The table below lists the density and volume per atom of 7 crystals of two elements, calculated with PBE+D3M(BJ) in GPAW 26.7.0.

```
crystal,structure,density (g/cm³),volume per atom (Å³)
TiSi2,P6/mmm,4.56,12.63
NaCl,CsCl type,2.69,18.06
MgSe,zinc blende,3.46,24.75
TiSe,CsCl type,7.34,14.35
PdTe,NiAs type,9.92,19.58
SiO2,R32,2.06,16.16
WS2,P6_3/mmc,8.52,16.11
```

The largest volume per atom in the table, 24.75 Å³, is found for MgSe. At the other end, TiSi2 has the smallest volume per atom, 12.63 Å³. No clear relation between density and volume per atom shows up in this table. It helps to recall that density is mean atomic mass divided by volume per atom. In units of u and Å³ this ratio is multiplied by 1.6605 to obtain g/cm³.